### Computed mean nearest-neighbour distances for crystals of space group P3_121

Calculations with MACE-MPA-0 in MACE 0.3.16 gave the mean nearest-neighbour distances of 15 crystals of space group P3_121, which are collected in the table below. The column of mean atomic mass followed from the formula alone and was not part of the calculated results.

```json
[
  {"crystal": "AlBiO4", "mean atomic mass (u)": 49.99, "mean nearest-neighbour distance (Å)": 1.827},
  {"crystal": "BPO4", "mean atomic mass (u)": 17.63, "mean nearest-neighbour distance (Å)": 1.484},
  {"crystal": "Li2SiPbO4", "mean atomic mass (u)": 39.15, "mean nearest-neighbour distance (Å)": 1.869},
  {"crystal": "HgSe", "mean atomic mass (u)": 139.78, "mean nearest-neighbour distance (Å)": 2.547},
  {"crystal": "HfO2", "mean atomic mass (u)": 70.16, "mean nearest-neighbour distance (Å)": 1.957},
  {"crystal": "Ga2O3", "mean atomic mass (u)": 37.49, "mean nearest-neighbour distance (Å)": 1.827},
  {"crystal": "BaZnO2", "mean atomic mass (u)": 58.68, "mean nearest-neighbour distance (Å)": 2.140},
  {"crystal": "GeSe2", "mean atomic mass (u)": 76.86, "mean nearest-neighbour distance (Å)": 2.408},
  {"crystal": "NiPO4", "mean atomic mass (u)": 25.61, "mean nearest-neighbour distance (Å)": 1.596},
  {"crystal": "In2O3", "mean atomic mass (u)": 55.53, "mean nearest-neighbour distance (Å)": 2.159},
  {"crystal": "AlPO4", "mean atomic mass (u)": 20.33, "mean nearest-neighbour distance (Å)": 1.574},
  {"crystal": "CdTe", "mean atomic mass (u)": 120.00, "mean nearest-neighbour distance (Å)": 2.896},
  {"crystal": "SiO2", "mean atomic mass (u)": 20.03, "mean nearest-neighbour distance (Å)": 1.626},
  {"crystal": "CaLi2SiO4", "mean atomic mass (u)": 18.25, "mean nearest-neighbour distance (Å)": 1.819},
  {"crystal": "SrLi2SiO4", "mean atomic mass (u)": 24.20, "mean nearest-neighbour distance (Å)": 1.851}
]
```

No crystal in the table exceeded CdTe in mean nearest-neighbour distance (2.896 Å), and none fell below BPO4 (1.484 Å). The table showed a tendency for the mean nearest-neighbour distance to be larger in crystals where the mean atomic mass was higher. This tendency did not hold for HfO2 and In2O3. Although HfO2 had the higher mean atomic mass (70.16 u against 55.53 u), its mean nearest-neighbour distance of 1.957 Å was smaller than the 2.159 Å of In2O3. In the comparison of NiPO4 with CaLi2SiO4, the tendency did not hold either. NiPO4 reached the higher mean atomic mass of the two (25.61 u versus 18.25 u), yet its mean nearest-neighbour distance (1.596 Å) was smaller than that of CaLi2SiO4 (1.819 Å). It should be kept in mind that calculations of this kind did not establish that each crystal could be prepared, and some existed only in theory.